Computed gap between filled and empty levels and maximum atomic spin moment for point defects in crystals that contain oxygen

Listed here are the gap between filled and empty levels and maximum atomic spin moment of 12 point defects in crystals that contain oxygen. Each value was computed with r2SCAN in VASP 6.6.1.

```json
[
  {"crystal": "TiZnO3", "crystal structure": "R-3", "defect": "Bi-doped, cell of 40 atoms", "gap between filled and empty levels (eV)": 0.33, "max. spin moment of an atom (μB)": 0.155},
  {"crystal": "Na2MgC2O6", "crystal structure": "R-3", "defect": "Pb-doped, cell of 44 atoms", "gap between filled and empty levels (eV)": 1.06, "max. spin moment of an atom (μB)": 0.202},
  {"crystal": "AlCuO2", "crystal structure": "P6_3/mmc", "defect": "Br-doped, cell of 32 atoms", "gap between filled and empty levels (eV)": 0.00, "max. spin moment of an atom (μB)": 0.209},
  {"crystal": "TiGeO4", "crystal structure": "I4_1/a", "defect": "Nb-doped, cell of 24 atoms", "gap between filled and empty levels (eV)": 0.00, "max. spin moment of an atom (μB)": 0.387},
  {"crystal": "YInO3", "crystal structure": "R32", "defect": "In vacancy, cell of 29 atoms", "gap between filled and empty levels (eV)": 0.00, "max. spin moment of an atom (μB)": 0.477},
  {"crystal": "MgZn2CdO4", "crystal structure": "Pm", "defect": "12.5% N", "gap between filled and empty levels (eV)": 0.50, "max. spin moment of an atom (μB)": 0.509},
  {"crystal": "Y3TaO7", "crystal structure": "Cmcm", "defect": "Hf-doped, cell of 44 atoms", "gap between filled and empty levels (eV)": 0.79, "max. spin moment of an atom (μB)": 0.552},
  {"crystal": "ZrO2", "crystal structure": "Pca2_1", "defect": "25% Ca", "gap between filled and empty levels (eV)": 0.00, "max. spin moment of an atom (μB)": 0.558},
  {"crystal": "Zr3TiO8", "crystal structure": "I-42m", "defect": "Cl-doped, cell of 24 atoms", "gap between filled and empty levels (eV)": 0.45, "max. spin moment of an atom (μB)": 0.859},
  {"crystal": "LiLa2FeO6", "crystal structure": "R-3", "defect": "Hf-doped, cell of 40 atoms", "gap between filled and empty levels (eV)": 0.09, "max. spin moment of an atom (μB)": 2.480},
  {"crystal": "PbTiO3", "crystal structure": "P4mm", "defect": "Mn-doped, cell of 40 atoms", "gap between filled and empty levels (eV)": 1.50, "max. spin moment of an atom (μB)": 2.707},
  {"crystal": "BiFeO3", "crystal structure": "R3c", "defect": "Bi vacancy, cell of 29 atoms", "gap between filled and empty levels (eV)": 0.00, "max. spin moment of an atom (μB)": 3.950}
]
```

The gap between filled and empty levels and the maximum atomic spin moment show no clear relation here.